For 15 crystals that contain oxygen, the table gives the net spin moment per atom and formation energy as calculated with LDA in VASP.

| crystal | structure | net moment per atom (μB) | formation energy (eV/atom) |
|---|---|---|---|
| MnCu6O8 | Fm-3m | 0.151 | -0.98 |
| Cu2GeSnO6 | R3 | 0.200 | -1.43 |
| GaIn4CuO8 | F-43m | 0.017 | -1.71 |
| Fe4SiGeO8 | F-43m | 1.143 | -1.75 |
| Ca2Cu3Cl2O4 | I4/mmm | 0.040 | -1.75 |
| FeSiGeO6 | P2 | 0.444 | -1.95 |
| TiMn2SnO6 | R3 | 0.000 | -2.16 |
| MnMoO4 | P2/c | 0.410 | -2.20 |
| Ba2LaRu3O9 | P-3m1 | 0.087 | -2.26 |
| V4FeCuO12 | P-1 | 0.278 | -2.29 |
| Ba2LaFe3O9 | P-3m1 | 0.627 | -2.49 |
| Ba2GaFeO4F2 | I4/mmm | 0.383 | -2.72 |
| Ta2VWO8 | P2/m | 0.139 | -2.76 |
| HfTiV2O8 | Imm2 | 0.167 | -3.18 |
| Hf2TiMoO8 | Pmm2 | 0.159 | -3.30 |

With 1.143 μB, Fe4SiGeO8 has the largest net spin moment per atom of all, while the net spin moment per atom of TiMn2SnO6, 0.000 μB, is the smallest in the table. Knowing the net spin moment per atom of a crystal here says little about its formation energy. Among the crystals, 5 contain iron. Their net spin moments per atom average 0.575 μB, those of the others 0.137 μB.